### Volume per atom and formation energy, calculated for crystals of two elements

Using PET-OMAD-S in UPET, the volume per atom and formation energy were calculated for 18 crystals of two elements, and the results are tabulated below. The mean atomic mass column follows directly from each formula and was not calculated.

| crystal | structure | volume per atom (Å³) | formation energy (eV/atom) | mean atomic mass (u) |
|---|---|---|---|---|
| TaIr5 | C2/m | 14.5 | -0.363 | 190.3 |
| Ta3Pt | Pm-3n | 16.9 | -0.435 | 184.5 |
| Ta2W3 | Fmmm | 16.4 | -0.020 | 182.7 |
| Pt5Rh3 | I4/mmm | 14.4 | -0.022 | 160.5 |
| Sb2Se | I4_1/amd | 27.9 | -0.074 | 107.5 |
| LiHg | CsCl type | 17.2 | -0.429 | 103.8 |
| Nb2Pd | P4/nmm | 16.6 | -0.228 | 97.4 |
| GaSb | P4_2/mnm | 30.2 | -0.048 | 95.7 |
| CuAg2 | I4/mcm | 15.3 | 0.111 | 93.1 |
| AlSb | I-4m2 | 22.6 | 0.045 | 74.4 |
| Zn7Ag | P-6m2 | 14.1 | -0.047 | 70.7 |
| AlAg | P4/nmm | 16.2 | -0.092 | 67.4 |
| V2Mo | cubic Laves | 13.8 | 0.000 | 65.9 |
| RuSi | P2_13 | 12.9 | -0.711 | 64.6 |
| K2Se3 | Pnma | 29.0 | -0.806 | 63.0 |
| Nb3Al5 | Pmmm | 16.1 | -0.325 | 51.7 |
| SrAl4 | I4/mmm | 21.7 | -0.209 | 39.1 |
| CaLi2 | I4/mmm | 27.0 | 0.010 | 18.0 |

Values of formation energy range from -0.806 eV/atom for K2Se3 to 0.111 eV/atom for CuAg2. The data show no evident relation between the volume per atom and the formation energy.